Lattice parameter a, Young's modulus and Debye temperature in crystals of space group P3m1 that contain nitrogen, calculated values

This table covers 12 crystals of space group P3m1 that contain nitrogen. It shows the lattice parameter a, Young's modulus and Debye temperature of each. The values were computed with PET-MAD-S 1.6, using UPET.

```
crystal      a (Å)  Young's modulus (GPa)  elastic Debye temperature (K)
Al2PN        3.441                  171.2                         664.85
Al2In4As3N3  3.786                   82.3                         292.61
B3P2N        3.028                  354.6                        1064.39
Nb2Mo2CN3    2.903                  444.9                         696.77
ZrWMo4N6     2.891                  430.9                         630.83
ZrHfN2       3.130                  412.8                         585.97
ZrCdN2       3.346                  132.1                         368.49
AlGaIn4N6    3.404                  176.8                         450.90
Ta2Nb3VN6    2.920                  523.3                         693.22
Hf2MoCN2     3.204                  300.9                         461.92
YScGaN3      3.237                  218.8                         556.96
YSc2In3N6    3.292                  274.4                         575.39
```

Of all crystals here, Al2In4As3N3 has the largest lattice parameter a. Its value is 3.786 Å. The smallest lattice parameter a is that of ZrWMo4N6, at 2.891 Å. Crystals with a larger lattice parameter a mostly have a lower Young's modulus. This is a tendency, not a strict rule. An exception: Ta2Nb3VN6 has a lattice parameter a of 2.920 Å, above the 2.891 Å of ZrWMo4N6. Its Young's modulus, 523.3 GPa, is higher than the 430.9 GPa of ZrWMo4N6. Split the table by whether the crystals contain aluminium. The 3 that do have a mean lattice parameter a of 3.544 Å. The rest have 3.106 Å.